The electron affinity, minimum direct gap and mean nearest-neighbour distance shown here for 10 films with (001) faces were obtained by calculation, with PBEsol as the method and VASP 6.6.1 as the program.

<table>
<tr><th>crystal</th><th>crystal structure</th><th>film</th><th>electron affinity (eV)</th><th>minimum direct gap (eV)</th><th>mean nearest-neighbour distance (Å)</th></tr>
<tr><td>ZnWO4(001)</td><td>P2/c</td><td>9.9 Å</td><td>4.94</td><td>3.071</td><td>1.8453</td></tr>
<tr><td>PtI2(001)</td><td>P2_1/c</td><td>10.0 Å</td><td>5.19</td><td>0.562</td><td>2.5968</td></tr>
<tr><td>MgS(001)</td><td>–</td><td>10 Å, Mg at the surface</td><td>2.69</td><td>3.271</td><td>2.5467</td></tr>
<tr><td>ZnP2(001)</td><td>P4_32_12</td><td>9.2 Å</td><td>3.68</td><td>1.652</td><td>2.2204</td></tr>
<tr><td>MgO(001)</td><td>rock salt</td><td>8.4 Å</td><td>1.64</td><td>3.633</td><td>2.0968</td></tr>
<tr><td>NaReO4(001)</td><td>I4_1/a</td><td>5.8 Å</td><td>4.33</td><td>3.651</td><td>1.8621</td></tr>
<tr><td>ScAlO3(001)</td><td>Pnma</td><td>4.9 Å</td><td>2.82</td><td>3.396</td><td>1.8813</td></tr>
<tr><td>BaLa2HfO6(001)</td><td>–</td><td>9 Å, La at the surface</td><td>1.01</td><td>3.188</td><td>2.1656</td></tr>
<tr><td>Na2SO4(001)</td><td>Fddd</td><td>12.3 Å</td><td>2.14</td><td>4.901</td><td>1.7286</td></tr>
<tr><td>PbSe(001)</td><td>–</td><td>9 Å, Pb at the surface</td><td>3.82</td><td>0.766</td><td>2.9552</td></tr>
</table>

There is an inverse tendency here: a larger mean nearest-neighbour distance usually comes with a smaller minimum direct gap. MgO(001) does not fit this tendency: its mean nearest-neighbour distance is larger than that of ZnWO4(001) (2.0968 Å against 1.8453 Å), yet its minimum direct gap is larger (3.633 eV against 3.071 eV). No crystal in the table exceeds Na2SO4(001) in minimum direct gap, which reaches 4.901 eV there, and none falls below PtI2(001), at 0.562 eV. The 6 crystals that contain oxygen have a mean minimum direct gap of 3.640 eV, the others one of 1.563 eV.